For 11 crystals that contain oxygen, net spin moments per atom were calculated with PBE using Quantum ESPRESSO. The results are given below. The column for mean atomic mass is computed from the formula alone.

```
crystal              net moment per atom (μB)  mean atomic mass (u)
Li8CoO6 (P6_3cm)                        0.333                    14
Li2CrO3 (C2/c)                          0.333                    19
MgNiO2 (R-3m)                           0.500                    29
CdCo2Sb2P6O24 (R-3)                     0.229                    30
KYCr2O6 (P-6m2)                         0.298                    33
Mn3Co2O5 (R-3m)                         1.873                    36
YTiO3 (P3m1)                            0.199                    37
MnZnO2 (C2/m)                           0.000                    38
BaMgMnO3 (Imm2)                         0.000                    44
LiLaRu2O6 (P4/mmm)                      0.137                    44
CuAgGeO3 (Pmm2)                         0.017                    49
```

Mean net spin moment per atom: 0.812 μB for the 3 crystals that contain cobalt, 0.185 μB for the remaining ones. The data show a tendency for mean atomic mass to decrease as net spin moment per atom increases: entries with a larger net spin moment per atom mostly have a lower mean atomic mass. The tendency does not hold for Mn3Co2O5 compared with Li8CoO6. With net spin moment per atom values of 1.873 μB and 0.333 μB, their mean atomic masses are 36 u and 14 u, so the mean atomic mass of Mn3Co2O5 is higher. These calculations do not show whether all of these crystals can be made. Some of them exist only on paper.